Calculated outward shift of the neighbours and maximum shift of a host atom for aluminium vacancies

The table lists outward shift of the neighbours and maximum shift of a host atom for 16 aluminium vacancies, calculated with EAM in LAMMPS.

```
crystal   crystal structure                                                                                       defect  mean outward shift of neighbours (Å)  max. shift of a host atom (Å)
ZrAl3                I4/mmm                                                   Al vacancy (site 2 of 2), cell of 35 atoms                                -0.092                          0.615
TaAlCu                 Amm2                                   Al vacancy (next to 2 Al, 4 Cu and 6 Ta), cell of 35 atoms                                -0.135                          0.467
ZrAl2              P6_3/mmc                                                   Al vacancy (site 1 of 2), cell of 35 atoms                                -0.252                          0.426
AlCuPt2                Pmmm                          Al vacancy, +1% biaxial strain in the (100) plane, cell of 31 atoms                                -0.087                          0.183
Al5Co2             P6_3/mmc                                         Al vacancy (next to 6 Al and 6 Co), cell of 27 atoms                                -0.102                          0.172
Al5Co                  P2/m  Al vacancy (next to 8 Al and 4 Co), +2% biaxial strain in the (001) plane, cell of 23 atoms                                -0.060                          0.154
Zr2Al                I4/mcm                        Al vacancy, −0.8% biaxial strain in the (001) plane, cell of 23 atoms                                -0.115                          0.151
Al7Co                 P-6m2                                                   Al vacancy (site 1 of 4), cell of 31 atoms                                -0.126                          0.127
Al5Ag2                 R-3m                                                   Al vacancy (site 1 of 3), cell of 27 atoms                                -0.050                          0.112
Al6Ag                  C2/m                                        Al vacancy (next to 1 Ag and 11 Al), cell of 27 atoms                                -0.069                          0.102
AlAg                 P4/mmm                                         Al vacancy (next to 4 Ag and 8 Al), cell of 23 atoms                                -0.057                          0.099
Al3CoNi2               Cmmm                                         Al vacancy (next to 2 Co and 6 Ni), cell of 23 atoms                                -0.070                          0.086
Al3Ag                  C2/m                                         Al vacancy (next to 3 Ag and 9 Al), cell of 35 atoms                                -0.064                          0.085
AlCuAg                 P3m1                                                                 Al vacancy, cell of 26 atoms                                -0.044                          0.058
Al5Co4Ni               P4/m                                                   Al vacancy (8-fold site), cell of 29 atoms                                -0.050                          0.050
AlAg3            Cu3Au type                                                                 Al vacancy, cell of 31 atoms                                -0.040                          0.040
```

The largest outward shift of the neighbours in the table belongs to the Al vacancy in AlAg3 (-0.040 Å), the smallest to the Al vacancy in ZrAl2 (-0.252 Å). There is a general tendency for a larger maximum shift of a host atom to go with a smaller outward shift of the neighbours. The tendency does not hold for the Al vacancy in AlCuPt2 and the Al vacancy in Al7Co. Although the maximum shift of a host atom of the Al vacancy in AlCuPt2 is larger (0.183 Å compared with 0.127 Å), its outward shift of the neighbours of -0.087 Å is larger than the -0.126 Å of the Al vacancy in Al7Co. Among the 3 crystals that contain zirconium, the outward shift of the neighbours averages -0.153 Å. For the remaining crystals, the average is -0.073 Å.